### Crystals that contain arsenic compared by density, mean nearest-neighbour distance, band gap and formation energy

The values below are calculated with r2SCAN in VASP and cover the density, mean nearest-neighbour distance, band gap and formation energy of 10 crystals that contain arsenic.

| crystal | structure | density (g/cm³) | mean nearest-neighbour distance (Å) | band gap (eV) | formation energy (eV/atom) |
|---|---|---|---|---|---|
| Mg3As2 | P-3m1 | 3.505 | 2.661 | 1.4 | −0.77 |
| Al3AsP2 | Imm2 | 2.838 | 2.382 | 1.8 | −0.71 |
| AlGa4AsP4 | Cm | 4.039 | 2.368 | 1.8 | −0.55 |
| Ga3In3AsP5 | P3m1 | 4.637 | 2.425 | 1.0 | −0.41 |
| In6SbAsP4 | Pm | 5.061 | 2.590 | 0.2 | −0.33 |
| In2SbAs | R3m | 5.557 | 2.697 | 0.0 | −0.29 |
| In8Sb3As2P3 | Pm | 5.309 | 2.625 | 0.0 | −0.29 |
| In2CdSnAsP3 | Cm | 4.963 | 2.549 | 0.7 | −0.27 |
| In2CdSnAs3P | Cc | 5.360 | 2.587 | 0.0 | −0.27 |
| GaInAsN | Pm | 6.011 | 2.186 | 0.0 | −0.11 |

The highest formation energy belongs to GaInAsN, with −0.11 eV/atom. At the other end, the formation energy of Mg3As2 is lowest, with −0.77 eV/atom. A higher formation energy largely goes together with a higher density, though not for every pair of crystals. Compared with In2SbAs, In2CdSnAsP3 has a higher formation energy (−0.27 eV/atom against −0.29 eV/atom) but a lower density (4.963 g/cm³ against 5.557 g/cm³), contrary to the trend. Crystals that contain indium, 7 in number, reach a mean formation energy of −0.28 eV/atom, while the others reach −0.68 eV/atom.